Each of the 8 point defects in crystals that contain arsenic below appears with its outward shift of the neighbours, defect formation energy and maximum shift of a host atom. The values come from calculations with MACE-MPA-0 in MACE.

| crystal | crystal structure | defect | mean outward shift of neighbours (Å) | defect formation energy (eV) | max. shift of a host atom (Å) |
|---|---|---|---|---|---|
| GaAlAs2 | P-4m2 | Al-on-Ga antisite, cell of 32 atoms | -0.014 | -0.3 | 0.015 |
| AlGaIn2As4 | R3m | Ga-on-As antisite (next to 1 Al and 3 In), cell of 32 atoms | -0.012 | 1.4 | 0.090 |
| AlGaInAs3 | Pm | As-on-Ga antisite (site 2 of 2), cell of 24 atoms | 0.064 | 1.6 | 0.137 |
| Al2In2AsP3 | Amm2 | In-on-Al antisite (next to 4 P), cell of 32 atoms | 0.144 | 0.7 | 0.148 |
| Al2SbAs | Cm | Sb-on-Al antisite (site 4 of 6), cell of 24 atoms | 0.189 | 1.3 | 0.207 |
| K2Be2AsP | P-6m2 | Be vacancy (next to 3 P), cell of 23 atoms | 0.096 | 2.0 | 0.216 |
| Ga6AsP5 | P3m1 | P vacancy (site 3 of 5), cell of 47 atoms | -0.369 | 2.7 | 0.591 |
| AlInSbAs | Pmm2 | Sb vacancy, cell of 31 atoms | -0.572 | 2.0 | 0.657 |

The maximum shift of a host atom and the defect formation energy mostly rise together in this table. Compare the In-on-Al antisite in Al2In2AsP3 with the Ga-on-As antisite in AlGaIn2As4: the maximum shift of a host atom of the In-on-Al antisite in Al2In2AsP3, 0.148 Å, exceeds that of the Ga-on-As antisite in AlGaIn2As4, 0.090 Å, yet the defect formation energy of the In-on-Al antisite in Al2In2AsP3, 0.7 eV, is lower than the 1.4 eV of the Ga-on-As antisite in AlGaIn2As4.

The defect energies refer to neutral defects, with atoms exchanged with the pure elements.